This table holds calculated values of change in volume per atom, distance to the site's neighbours, substitution energy and gap between filled and empty levels for 6 silver-doped crystals. The calculations used rVV10 and were run in the unnamed plane-wave code.

| crystal | crystal structure | defect | change in volume (%) | mean distance to neighbours (Å) | substitution energy (eV) | gap between filled and empty levels (eV) |
|---|---|---|---|---|---|---|
| CuSiO3 | Pmma | Ag-doped, cell of 40 atoms | 1.76 | 2.098 | 1.62 | 0.59 |
| MoO3 | P2_1/m | Ag-doped, cell of 32 atoms | 1.20 | 2.059 | 12.36 | 0.08 |
| PbO | Pbcm | Ag-doped, cell of 32 atoms | -0.93 | 2.263 | 2.96 | 0.17 |
| SnS2 | CdI2 type | Ag-doped, cell of 27 atoms | -1.99 | 2.582 | 2.48 | 0.00 |
| GeSb2Te4 | R3m | Ag-doped, cell of 28 atoms | -2.47 | 3.070 | 0.60 | 0.00 |
| GeBi2Te4 | R-3m | Ag-doped, cell of 28 atoms | -2.95 | 3.087 | 1.24 | 0.00 |

Ag-doped MoO3 reaches the highest substitution energy in the table (12.36 eV), while Ag-doped GeSb2Te4 has the lowest (0.60 eV). Crystals with a higher substitution energy mostly have a smaller distance to the site's neighbours. An exception appears between Ag-doped PbO (substitution energy 2.96 eV, distance to the site's neighbours 2.263 Å) and Ag-doped CuSiO3 (substitution energy 1.62 eV, distance to the site's neighbours 2.098 Å). The substitution energy is higher for Ag-doped PbO, but its distance to the site's neighbours is larger. Energies below refer to neutral defects, with atoms added or removed by exchange with the pure elements.